Band gaps of crystals that contain molybdenum

This table holds band gaps for 10 crystals that contain molybdenum. The values come from optB88-vdW calculations in Quantum ESPRESSO. Before these calculations, each structure was relaxed with rev-vdW-DF2. The mean atomic mass is not a calculated result but follows from the formula.

| crystal | structure | mean atomic mass (u) | band gap (eV) |
|---|---|---|---|
| MoO3 | Pnma | 36.0 | 1.8 |
| WMo3Se8 | Pmm2 | 92.0 | 0.9 |
| WMo3Te8 | Pmm2 | 124.4 | 0.7 |
| MoTeSe | P-6m2 | 100.8 | 0.5 |
| WMoTe3Se | P-3m1 | 123.6 | 0.4 |
| MoPI | P-6m2 | 84.6 | 0.0 |
| ReMoS4 | P-6m2 | 68.4 | 0.0 |
| ZrWMo2Se8 | Pmm2 | 91.6 | 0.0 |
| TaMoTe3Se | P-3m1 | 123.1 | 0.0 |
| ReMoTe4 | P-6m2 | 132.1 | 0.0 |

WMo3Se8 and ZrWMo2Se8 have nearly the same mean atomic mass (92.0 u and 91.6 u) but clearly different band gap: 0.9 eV against 0.0 eV. Mean atomic mass and band gap show no clear relation in this table.